Below are change in volume per atom and substitution energy of 12 point defects in crystals that contain zinc, all computed with PET-MAD-S 1.6 in UPET.

| crystal | crystal structure | defect | change in volume (%) | substitution energy (eV) |
|---|---|---|---|---|
| ZnCd3SeS3 | Pmm2 | N-doped, cell of 32 atoms | -2.71 | 3.4 |
| ZnCd2HgTe4 | I-4 | Ga-doped, cell of 32 atoms | -0.85 | -0.2 |
| Zn2CdO3 | P3m1 | In-doped, cell of 36 atoms | -0.53 | -1.3 |
| Li4ZnAg2Ge | R3m | Al-doped, cell of 32 atoms | 0.28 | 0.4 |
| Cu2ZnSnS4 | I-4 | Sb-doped, cell of 32 atoms | 0.70 | 1.4 |
| Zn5CdS6 | P3m1 | As-doped, cell of 36 atoms | 0.81 | 2.3 |
| ZnSiAs2 | R3m | Ag-doped, cell of 28 atoms | 0.90 | 1.6 |
| ZnHg3Te4 | P-43m | I-doped, cell of 32 atoms | 1.25 | -0.3 |
| ZnCdSeS | P3m1 | Cl-doped, cell of 36 atoms | 1.83 | 0.2 |
| Mg2Zn3CdO6 | Cm | Y-doped, cell of 36 atoms | 2.42 | -1.3 |
| ZnAl4Pd | I422 | Cd-doped, cell of 24 atoms | 2.74 | 1.1 |
| ZnAl4Ni | I422 | Cd-doped, cell of 24 atoms | 2.91 | 1.5 |

No clear link between change in volume per atom and substitution energy appears here.